This table holds the work function, mean nearest-neighbour distance, density of states near the Fermi level and surface energy of 10 films with (0001) faces, calculated with PBE in GPAW.

| crystal | crystal structure | film | work function (eV) | mean nearest-neighbour distance (Å) | DOS within 0.2 eV of the Fermi level (states/eV per atom) | surface energy (J/m²) |
|---|---|---|---|---|---|---|
| Ag(0001) | hcp | 14.5 Å | 4.4 | 2.9235 | 0.3 | 0.74 |
| TaSi2(0001) | P6_222 | 19.8 Å | 4.2 | 2.5922 | 0.6 | 2.34 |
| TaGe2(0001) | P6_222 | 13.6 Å | 4.4 | 2.6275 | 0.6 | 1.70 |
| Co(0001) | P6_3/mmc | 18.2 Å | 5.0 | 2.4574 | 0.9 | 2.10 |
| NbSi2(0001) | P6_422 | 6.6 Å | 4.1 | 2.5907 | 1.0 | 2.26 |
| W3Mo(0001) | R-3m | 5.5 Å | 4.1 | 2.5531 | 1.0 | 3.45 |
| Cs(0001) | hcp | 8.8 Å | 2.1 | 5.4589 | 1.2 | 0.06 |
| Ti(0001) | hcp | 11.5 Å | 4.4 | 2.7926 | 1.5 | 1.96 |
| Zr(0001) | hcp | 7.8 Å | 4.2 | 3.1101 | 1.8 | 1.63 |
| Pd(0001) | hcp | 13.7 Å | 5.3 | 2.7654 | 2.4 | 1.25 |

The mean nearest-neighbour distance ranges from 2.4574 Å for Co(0001) to 5.4589 Å for Cs(0001). As a rule in this table, a higher surface energy goes together with a smaller mean nearest-neighbour distance. I note TaSi2(0001) against Co(0001) as an exception: the surface energy is 2.34 J/m² vs. 2.10 J/m², so the surface energy of TaSi2(0001) is higher, while its mean nearest-neighbour distance, 2.5922 Å, is larger than the 2.4574 Å I get for Co(0001).